The table below lists the transverse speed of sound and lattice parameter a of 8 crystals of space group Fmm2 that contain phosphorus, all calculated with PET-MAD-S 1.6 in UPET.

```
crystal     transverse speed of sound (km/s)  a (Å)
ScAl3Ga4P8                               3.3   7.80
Sc3AlGa4P8                               2.7   7.91
Ga2In2SbP3                               2.7   8.18
Ga3InSb2P2                               2.6   8.26
Al3InSb2P2                               2.8   8.30
GaIn3Sb2P2                               2.3   8.54
AlIn3Sb2P2                               2.3   8.57
Ga2In2Sb3P                               2.2   8.65
```

There is a rough trend that the transverse speed of sound is lower where the lattice parameter a is larger. Al3InSb2P2 and Sc3AlGa4P8 do not follow this. The lattice parameter a of Al3InSb2P2 is larger (8.30 Å versus 7.91 Å), but its transverse speed of sound of 2.8 km/s is higher than the 2.7 km/s of Sc3AlGa4P8. The largest lattice parameter a in the table belongs to Ga2In2Sb3P (8.65 Å), the smallest lattice parameter a to ScAl3Ga4P8 (7.80 Å). Looking at the 4 crystals that contain aluminium, their lattice parameter a averages 8.14 Å. The other crystals average 8.41 Å.